The following 11 films with (111) faces are listed with their surface energy, work function and mean nearest-neighbour distance, as calculated in Quantum ESPRESSO with PBEsol.

| crystal | crystal structure | film | surface energy (J/m²) | work function (eV) | mean nearest-neighbour distance (Å) |
|---|---|---|---|---|---|
| NiMo3(111) | Cu3Au type | 4.4 Å | 2.811 | 4.645 | 2.5453 |
| Cu(111) | fcc | 16.5 Å | 1.621 | 4.971 | 2.5108 |
| TiZn3(111) | Cu3Au type | 11.1 Å | 1.647 | 3.935 | 2.6763 |
| MnPt3(111) | Cu3Au type | 6.7 Å | 2.050 | 5.393 | 2.7097 |
| Al(111) | fcc | 9.3 Å | 1.002 | 4.085 | 2.8296 |
| Mo(111) | bcc | 6.3 Å | 3.491 | 4.010 | 2.5948 |
| Pt(111) | fcc | 20.5 Å | 1.906 | 5.794 | 2.7624 |
| K(111) | bcc | 12.0 Å | 0.146 | 2.181 | 4.3873 |
| Cd3Pd(111) | Cu3Au type | 7.2 Å | 0.770 | 4.423 | 2.8526 |
| Ag3Pt(111) | Cu3Au type | 4.6 Å | 1.249 | 5.061 | 2.7516 |
| ScIr3(111) | Cu3Au type | 4.5 Å | 2.294 | 4.407 | 2.6450 |

As a tendency, surface energy is lower in crystals whose mean nearest-neighbour distance is larger. Against the tendency: mean nearest-neighbour distance 2.7097 Å for MnPt3(111) and 2.5108 Å for Cu(111), surface energy 2.050 J/m² and 1.621 J/m². The surface energy of MnPt3(111) is thus higher despite its larger mean nearest-neighbour distance. Mo(111) has the highest surface energy in the table (3.491 J/m²), K(111) the lowest (0.146 J/m²).